## Net spin moment per atom and density of states near the Fermi level of crystals of space group P3m1: calculated values

Listed below are 8 crystals of space group P3m1 together with their net spin moment per atom and density of states near the Fermi level. These quantities were computed with LDA, and the calculations were run in SIESTA 5.4.2. Structural relaxation preceded these calculations and was performed with rev-vdW-DF2.

| crystal | net moment per atom (μB) | DOS within 0.2 eV of the Fermi level (states/eV per atom) |
|---|---|---|
| CrSbS3 | 0.599 | 0.4 |
| TiSi2SnC2 | 0.028 | 0.5 |
| MnSnN2 | 0.558 | 0.5 |
| ReSnS4 | 0.116 | 0.5 |
| ReSnSe4 | 0.119 | 0.6 |
| Re2SeS3 | 0.000 | 0.8 |
| Re2Te3Se | 0.000 | 1.0 |
| Fe2PBr | 0.014 | 1.1 |

On average, the net spin moment per atom is 0.059 μB for the 4 crystals that contain rhenium and 0.300 μB for the others. Crystals with a higher density of states near the Fermi level generally have a smaller net spin moment per atom, although the relation is not strict. A counterexample is provided by ReSnSe4 and TiSi2SnC2. With a density of states near the Fermi level of 0.6 states/eV per atom, ReSnSe4 exceeds the 0.5 states/eV per atom of TiSi2SnC2 in this respect, yet its net spin moment per atom is larger: 0.119 μB, as opposed to 0.028 μB for TiSi2SnC2.